Screening of crystals of four elements: Debye temperature, Poisson's ratio and volume per atom

For each of 10 crystals of four elements, the Debye temperature, Poisson's ratio and volume per atom given in the table were obtained from PBEsol calculations carried out with VASP 6.6.1.

```
crystal     structure  elastic Debye temperature (K)  Poisson's ratio  volume per atom (Å³)
KLaTi2O6        Fm-3m                            677           0.2545                11.741
LuSc2InN4        P2/m                            604           0.2239                12.034
MnCoNiPd         Pmm2                            428           0.3069                12.196
MgZn3Cd2O6       P31m                            331           0.3857                13.209
Al3PtRhRu        P4mm                            445           0.2971                13.470
AlGaB2As4       P-42m                            457           0.2276                17.932
Ga4Sb2AsP       P-42m                            301           0.2495                24.798
GaHgSbS           R3m                            213           0.3025                27.037
SrCaMg4Sb4       C2/m                            276           0.2333                28.809
Rb3KZnP2          R3m                            169           0.2951                36.196
```

On the whole, a higher Debye temperature is accompanied by a smaller volume per atom. An exception is AlGaB2As4. Its Debye temperature (457 K) is higher than that of MnCoNiPd (428 K), yet its volume per atom, 17.932 Å³, is larger than the 12.196 Å³ of MnCoNiPd. Taking separately the 3 crystals that contain antimony, one finds a mean volume per atom of 26.881 Å³ for them and of 16.683 Å³ for the rest. Of all entries, Rb3KZnP2 has the largest volume per atom and KLaTi2O6 the smallest volume per atom, at 36.196 Å³ and 11.741 Å³ respectively.